Calculated mean nearest-neighbour distance and band gap of sheets that contain phosphorus

This table collects the mean nearest-neighbour distance and band gap of 14 sheets that contain phosphorus. The values come from PBE calculations carried out in CP2K 2026.2.

| crystal | mean nearest-neighbour distance (Å) | band gap (eV) |
|---|---|---|
| B3PN2 | 1.54 | 2.05 |
| B3P2N | 1.60 | 0.92 |
| P2O3 | 1.65 | 3.93 |
| Al3P2N | 1.97 | 1.90 |
| Ga3P2N | 2.00 | 0.91 |
| CoPS4 | 2.10 | 0.79 |
| AlPS4 | 2.11 | 2.04 |
| GaP | 2.27 | 1.09 |
| WPCl | 2.47 | 0.79 |
| WPBr | 2.52 | 0.30 |
| TaPBr | 2.55 | 0.00 |
| WPI | 2.58 | 0.00 |
| Ta4PSe | 2.67 | 0.00 |
| BiPTe2Se | 2.89 | 0.60 |

The band gap and the mean nearest-neighbour distance broadly move in opposite directions across the table. AlPS4 and B3P2N depart from this. AlPS4 has the larger band gap (2.04 eV against 0.92 eV), yet its mean nearest-neighbour distance is larger (2.11 Å against 1.60 Å). B3PN2 and AlPS4 are close in band gap, at 2.05 eV and 2.04 eV, yet well apart in mean nearest-neighbour distance, at 1.54 Å and 2.11 Å.